**Data set: volume per atom and density of crystals of two elements**

We calculate the volume per atom and density of 9 crystals of two elements with r2SCAN, running the unnamed code, and collect the results in this table. The mean atomic mass column needs only the formula of each crystal, not a calculation.

```
crystal,structure,volume per atom (Å³),mean atomic mass (u),density (g/cm³)
TiO,zinc blende,12.2,32,4.3
SrO,zinc blende,21.8,52,4.0
WB3,Fm-3m,8.9,54,10.0
Al3Ir,Cu3Au type,14.2,68,8.0
Ga3Se,Cu3Au type,20.9,72,5.7
ZnSe,NiAs type,19.0,72,6.3
Mn3Sb2,P-6m2,19.3,82,7.0
LuPd3,Cu3Au type,16.6,124,12.4
ZnIr2,cubic Laves,15.9,150,15.7
```

The data show a tendency for the density to follow the mean atomic mass, so crystals with a higher mean atomic mass mostly show a higher density. Ga3Se breaks the pattern relative to WB3. Its mean atomic mass is higher (72 u against 54 u), while its density is lower (5.7 g/cm³ against 10.0 g/cm³).

Ga3Se is less dense than WB3 despite its heavier atoms. The reason is the volume per atom, 20.9 Å³ for Ga3Se against 8.9 Å³ for WB3. The table's highest density belongs to ZnIr2 (15.7 g/cm³), its lowest to SrO (4.0 g/cm³).